### Surface energy and mean nearest-neighbour distance of films with (110) faces

This table covers 7 films with (110) faces. Their surface energy and mean nearest-neighbour distance were calculated with PET-MAD-S 1.6+D3(BJ) using UPET.

```
crystal    crystal structure    film  surface energy (J/m²)  mean nearest-neighbour distance (Å)
TiO2(110)           P4_2/mnm   9.7 Å                  1.235                               1.8822
NbO2(110)             I4_1/a  10.3 Å                  1.261                               1.9567
LaSO(110)               Cmce   8.1 Å                  1.164                               2.1945
SrO(110)           rock salt   3.6 Å                  1.205                               2.3042
KF(110)            rock salt  16.9 Å                  0.594                               2.6071
GaSb(110)        zinc blende   8.8 Å                  0.694                               2.6336
InSb(110)        zinc blende  13.8 Å                  0.578                               2.8059
```

Between TiO2(110), at 1.8822 Å, and InSb(110), at 2.8059 Å, lie all other mean nearest-neighbour distances of the table. In most cases, a crystal whose mean nearest-neighbour distance is larger has a lower surface energy. Against the trend, NbO2(110) combines a larger mean nearest-neighbour distance than TiO2(110) (1.9567 Å versus 1.8822 Å) with a higher surface energy (1.261 J/m² versus 1.235 J/m²).